Calculations with MACE at the MACE-MPA-0+D3(BJ) level have now been completed for 9 sheets that contain bismuth, and the table gives their energy above the bulk and mean nearest-neighbour distance.

```
crystal,form,energy above the bulk (J/m²),mean nearest-neighbour distance (Å)
BiSbI6,2 layers,0.209,3.045
GeSnBi4Te8,2 layers,0.470,3.025
Bi2Te2S,2 layers,0.419,3.014
BiAsTe2Se,2 layers,0.433,2.918
Bi2Se3,2 layers,0.372,2.905
Bi2Se2S,single layer,0.365,2.882
BiSbSe3,2 layers,0.357,2.864
ScBiTeSe2,single layer,0.490,2.837
AlBiS3,single layer,0.293,2.423
```

At 0.490 J/m², the energy above the bulk of ScBiTeSe2 is the highest in the set, while BiSbI6 comes lowest with 0.209 J/m². Here, mean nearest-neighbour distance seems unrelated to energy above the bulk. On average, the energy above the bulk comes to 0.453 J/m² for the 4 crystals that contain tellurium, against 0.319 J/m² for the rest.